## Results for crystals that contain silicon: elastic constant C13, maximum zone-centre phonon frequency without LO shift and shear modulus

For 10 crystals that contain silicon, the elastic constant C13, maximum zone-centre phonon frequency without LO shift and shear modulus were calculated with PBEsol in the unnamed code. The results are given in the following table.

```
crystal,C13 (GPa),"max. phonon at Γ, no LO shift (cm⁻¹)",shear modulus (GPa)
Si7Sn5 (P3m1),33.3,447.74,33.14
Ru4Si3Sn (R3),132.5,410.19,96.40
LaSi2Ge2 (P-3m1),52.4,315.57,32.64
NbMoSiC (P-6m2),200.6,615.81,110.36
ZrTaSi2 (R-3m),125.8,370.93,58.71
Y2Sc2Si3 (P-6m2),43.7,365.63,23.27
RuMoSiC (P3m1),271.7,589.70,77.10
Mg2TiSiO6 (R3),87.1,718.00,100.89
CuSiAsS (R3m),44.4,547.57,42.35
La4FeRu3Si4 (I-42m),38.1,379.31,41.63
```

The maximum zone-centre phonon frequency without LO shift ranges from 315.57 cm⁻¹ for LaSi2Ge2 to 718.00 cm⁻¹ for Mg2TiSiO6. As a rule, though not without exceptions, the crystals with the higher shear modulus are also those with the higher maximum zone-centre phonon frequency without LO shift.

This does not hold for ZrTaSi2 and Si7Sn5. The shear modulus is 58.71 GPa for ZrTaSi2 and 33.14 GPa for Si7Sn5, whereas the maximum zone-centre phonon frequency without LO shift is 370.93 cm⁻¹ for ZrTaSi2 and 447.74 cm⁻¹ for Si7Sn5, so that the maximum zone-centre phonon frequency without LO shift of ZrTaSi2 is lower. A close match in shear modulus does not imply a close match in maximum zone-centre phonon frequency without LO shift. The shear modulus of CuSiAsS is 42.35 GPa and that of La4FeRu3Si4 is 41.63 GPa, while the corresponding maximum zone-centre phonon frequencies without LO shift are 547.57 cm⁻¹ and 379.31 cm⁻¹.